This table holds calculated minimum optical phonon frequency, Poisson's ratio and formation energy for 10 crystals that contain oxygen. The calculations used r2SCAN and were run in VASP 6.6.1. Unlike the other columns, the mean atomic mass follows from the formula alone and needs no calculation.

| crystal | structure | mean atomic mass (u) | min. optical phonon at Γ (cm⁻¹) | Poisson's ratio | formation energy (eV/atom) |
|---|---|---|---|---|---|
| BaWO3 | cubic perovskite | 74 | 127.68 | 0.29 | -2.592 |
| HfO2 | fluorite | 70 | 244.67 | 0.30 | -3.848 |
| MgHgO2 | R-3m | 64 | 129.46 | 0.38 | -1.704 |
| HfSnO4 | Cmmm | 60 | 122.93 | 0.29 | -2.893 |
| NbPbAsO6 | P312 | 52 | -43.27 | 0.33 | -1.931 |
| Zr2N2O | I4/mmm | 45 | 168.22 | 0.38 | -2.412 |
| Ca3GeO | Pm-3m | 42 | 96.38 | 0.17 | -1.745 |
| MgAl4PbO8 | F-43m | 33 | 151.53 | 0.38 | -2.833 |
| AlCuO2 | R-3m | 31 | 160.07 | 0.30 | -2.338 |
| BPO4 | I-4 | 18 | 237.32 | 0.12 | -2.531 |

Across the table, the Poisson's ratio and the formation energy vary without a clear pattern between them.

In the phonon table, I list imaginary frequencies as negative numbers. A negative entry therefore means that the structure is not stable in this form.